Lattice parameter b and shear modulus across crystals of space group Pmmm that contain oxygen

This table covers 15 crystals of space group Pmmm that contain oxygen. Their lattice parameter b and shear modulus were calculated in LAMMPS 22 Jul 2025 at the rigid-ion Morse level.

| crystal | b (Å) | shear modulus (GPa) |
|---|---|---|
| BaSrTiSnO6 | 5.68 | 91 |
| BaSrZrSnO6 | 5.85 | 95 |
| BaSrZrTiO6 | 5.70 | 95 |
| Ti2SiSnO8 | 6.42 | 111 |
| Zr3GeO8 | 6.70 | 111 |
| ZrSiGeSnO8 | 6.38 | 116 |
| SiGeSn6O16 | 6.59 | 119 |
| ZrGeO4 | 6.54 | 122 |
| TiSnO4 | 6.59 | 122 |
| TiSiO4 | 6.23 | 128 |
| Si3SnO8 | 6.13 | 128 |
| GeSnO4 | 6.48 | 130 |
| Ti2GeSnO8 | 6.44 | 133 |
| TiGeO4 | 6.37 | 146 |
| SiGeO4 | 6.14 | 153 |

The largest lattice parameter b in the table belongs to Zr3GeO8 (6.70 Å), the smallest to BaSrTiSnO6 (5.68 Å). In this table, lattice parameter b and shear modulus show no clear relation.

Averaged over the 3 entries that contain strontium, the lattice parameter b is 5.74 Å. For the rest it is 6.42 Å. The series TiSiO4 6.23 Å, TiGeO4 6.37 Å, TiSnO4 6.59 Å shows the lattice parameter b going up at each step down the group. Compare ZrSiGeSnO8 and TiGeO4. Their lattice parameters b are close, 6.38 Å and 6.37 Å, yet their shear moduli are 116 GPa and 146 GPa.

As with all such calculations, it remains open whether all of these crystals can be made. Several exist only on paper.